Films with (010) faces compared by ionisation energy, mean nearest-neighbour distance and surface energy

We calculated the ionisation energy, mean nearest-neighbour distance and surface energy for 8 films with (010) faces with PBE in GPAW, and the results are listed below.

| crystal | crystal structure | film | ionisation energy (eV) | mean nearest-neighbour distance (Å) | surface energy (J/m²) |
|---|---|---|---|---|---|
| Cd3TeSeS(010) | Imm2 | 4.4 Å | 5.40 | 2.5767 | 0.20 |
| AlAgTeSe(010) | Cc | 8.8 Å | 5.38 | 2.5358 | 0.26 |
| BaSeS(010) | Cc | 4.9 Å | 5.27 | 2.5231 | 0.36 |
| Pt2TeSe2S(010) | Cm | 3.8 Å | 4.85 | 2.3715 | 0.42 |
| Al2GaSbAs2(010) | Cm | 4.2 Å | 5.34 | 2.4697 | 0.47 |
| YScInN3(010) | Imm2 | 7.1 Å | 3.89 | 2.2921 | 0.91 |
| Sc2AlN3(010) | Immm | 4.5 Å | 3.71 | 2.0928 | 0.95 |
| ZrHfO4(010) | Cmmm | 10.4 Å | 6.88 | 2.0368 | 1.07 |

The mean nearest-neighbour distance runs from 2.0368 Å for ZrHfO4(010) up to 2.5767 Å for Cd3TeSeS(010). The mean nearest-neighbour distance and the surface energy tend to move in opposite directions: where the mean nearest-neighbour distance is larger, the surface energy is mostly lower. Al2GaSbAs2(010) and Pt2TeSe2S(010) go against this. With 2.4697 Å, Al2GaSbAs2(010) has the larger mean nearest-neighbour distance (for Pt2TeSe2S(010) it is 2.3715 Å), but the surface energy of Al2GaSbAs2(010), 0.47 J/m², is higher than that of Pt2TeSe2S(010), 0.42 J/m².